Here are the calculated bulk modulus, Debye temperature and mean nearest-neighbour distance for 11 crystals of 5 elements, obtained with HSE06 in the unnamed plane-wave code.

\begin{tabular}{lrrrr}
\hline
crystal & structure & bulk modulus (GPa) & elastic Debye temperature (K) & mean nearest-neighbour distance (Å) \\
\hline
BaCaAlRuO6 & F-43m & 185.32 & 637 & 2.08 \\
AlB2SbAsP & Cm & 105.26 & 535 & 2.14 \\
Ga2CuPSeS & C222\_1 & 76.60 & 354 & 2.34 \\
Ga4Cu2P2Se3S & C2 & 74.31 & 338 & 2.36 \\
ZnAlGaSiAs4 & I-4 & 74.72 & 375 & 2.40 \\
MgZnSi2Sb2As2 & C2 & 59.22 & 305 & 2.48 \\
Ga2CuAgTeSe3 & P1 & 55.70 & 235 & 2.48 \\
Ga2CuAgTe2Se2 & C2 & 51.99 & 224 & 2.52 \\
CaMgGaAgSe4 & I-4 & 45.28 & 185 & 2.53 \\
Ga2CuAgTe3Se & P1 & 50.06 & 218 & 2.54 \\
Ba2SrCaLi4Bi4 & C2/m & 30.83 & 212 & 3.06 \\
\hline
\end{tabular}

There is a tendency for the Debye temperature to be higher in crystals whose bulk modulus is higher. Not every pair follows the tendency. Ga2CuPSeS has a higher bulk modulus than ZnAlGaSiAs4 (76.60 GPa against 74.72 GPa), yet its Debye temperature of 354 K is lower than the 375 K of ZnAlGaSiAs4. The bulk modulus is highest for BaCaAlRuO6 (185.32 GPa) and lowest for Ba2SrCaLi4Bi4 (30.83 GPa). The 3 crystals that contain aluminium have a mean bulk modulus of 121.77 GPa. For the others the mean is 55.50 GPa.